The values in the table are computed ones: the minimum optical phonon frequency, elastic constant C12, volume per atom and shear modulus of 8 crystals of space group R3m, from PET-MAD-S 1.6+D3(BJ) runs in UPET.

| crystal | min. optical phonon at Γ (cm⁻¹) | C12 (GPa) | volume per atom (Å³) | shear modulus (GPa) |
|---|---|---|---|---|
| VAlC2 | 197.8 | 138.5 | 11.6 | 66.9 |
| YSc2AlN4 | 130.8 | 117.6 | 11.2 | 141.8 |
| YSc2InN4 | 108.7 | 96.0 | 12.3 | 124.1 |
| YSc2GaN4 | 94.6 | 126.9 | 11.5 | 113.9 |
| Zn2PBr | 56.4 | 41.0 | 23.0 | 21.0 |
| AlGa3TlN5 | 51.3 | 107.2 | 12.1 | 89.2 |
| ScBiTeSe2 | 44.3 | 20.5 | 27.9 | 26.0 |
| CdHg4Te5 | 12.7 | 34.0 | 34.8 | 9.2 |

Crystals with a higher elastic constant C12 tend to have a smaller volume per atom, though this is not a strict rule. The tendency does not hold for VAlC2 and YSc2AlN4. The elastic constant C12 of VAlC2 is higher, 138.5 GPa compared with 117.6 GPa, but its volume per atom, 11.6 Å³, is larger than that of YSc2AlN4, 11.2 Å³.

Averaged over the 3 crystals that contain aluminium, the elastic constant C12 is 121.1 GPa. For the remaining crystals the average is 63.7 GPa. The series YSc2AlN4 117.6 GPa, YSc2GaN4 126.9 GPa, YSc2InN4 96.0 GPa replaces one element by the one below it in its group, yet the elastic constant C12 goes up at some steps and down at others. The elastic constant C12 spans the range from 20.5 GPa for ScBiTeSe2 to 138.5 GPa for VAlC2.